Calculations with RPBE, performed in GPAW, yield the band gap, electron affinity and ionisation energy of the 13 films that contain oxygen listed below. The crystal structures had previously been relaxed with PBEsol.

```
crystal,crystal structure,film,band gap (eV),electron affinity (eV),ionisation energy (eV)
SnO2(10-10),P3_121,10.6 Å,1.3,5.986,7.30
AgIO4(100),I-42m,7.8 Å,0.5,5.912,6.38
GeSnO4(100),P-42_1m,4.6 Å,2.7,5.617,8.27
Ti2SO3(001),–,"9 Å, S at the surface",1.9,5.112,7.05
Ti2SeO3(001),–,"9 Å, Se at the surface",1.6,4.891,6.49
Ga2O3(100),–,"12 Å, Ga at the surface",2.3,4.761,7.02
Ta2O5(010),Cmmm,19.5 Å,0.8,4.700,5.47
Zr3Se2O4(100),–,"8 Å, Se at the surface",1.9,4.361,6.31
SiO2(0001),P3_221,5.4 Å,3.7,4.199,7.90
Al3GaO6(100),–,"12 Å, Ga at the surface",3.8,3.145,6.98
Li2GeO3(100),Cmc2_1,14.4 Å,3.9,2.149,6.06
Al2O3(0001),R-3c,4.3 Å,3.3,2.005,5.35
HfO2(100),P4_2/nmc,7.1 Å,3.8,1.789,5.58
```

The electron affinity ranges from 1.789 eV for HfO2(100) to 5.986 eV for SnO2(10-10). Crystals with a larger electron affinity tend to have a smaller band gap. The tendency does not hold for GeSnO4(100) and Ta2O5(010). With an electron affinity of 5.617 eV, GeSnO4(100) exceeds Ta2O5(010) (4.700 eV), but the band gap of GeSnO4(100), 2.7 eV, is larger than that of Ta2O5(010), 0.8 eV.